Substitution energy and distance to the site's neighbours of arsenic-doped crystals that contain sulfur

Using the unnamed code at the rVV10 level, the substitution energy and distance to the site's neighbours were computed for 10 arsenic-doped crystals that contain sulfur, and the table below reports them.

| crystal | crystal structure | defect | substitution energy (eV) | mean distance to neighbours (Å) |
|---|---|---|---|---|
| Hf3Te4S2 | P3m1 | As-doped, cell of 36 atoms | 0.6 | 2.65 |
| Ge4TeSe2S | Pm | As-doped, cell of 32 atoms | 1.2 | 2.60 |
| Ti2Sn3Se4S6 | P3m1 | As-doped, cell of 45 atoms | 1.3 | 2.75 |
| Pt2Sn3S10 | C2/m | As-doped, cell of 45 atoms | 1.9 | 2.72 |
| NbSnSeS3 | Cm | As-doped, cell of 36 atoms | 1.9 | 2.53 |
| W2Mo2TeS7 | Cm | As-doped, cell of 24 atoms | 1.9 | 2.63 |
| HfSnSeS3 | P3m1 | As-doped, cell of 24 atoms | 2.1 | 2.77 |
| WMo3S8 | P-6m2 | As-doped, cell of 36 atoms | 2.2 | 2.57 |
| ZrHf2Se4S2 | Cm | As-doped, cell of 27 atoms | 2.5 | 2.69 |
| Zr2Hf3SeS9 | Cm | As-doped, cell of 30 atoms | 2.7 | 2.70 |

Looking at the distance to the site's neighbours column, As-doped HfSnSeS3 stands at the top with 2.77 Å, whereas As-doped NbSnSeS3, at 2.53 Å, has the smallest distance to the site's neighbours of the table. Sorting the table by distance to the site's neighbours does not bring the substitution energy into any recognisable order. If the crystals that contain hafnium are taken separately, their 4 values of distance to the site's neighbours average 2.70 Å, whereas the others average 2.63 Å. Here the defects carry no charge, and their energies are stated relative to exchanging atoms with the pure elements.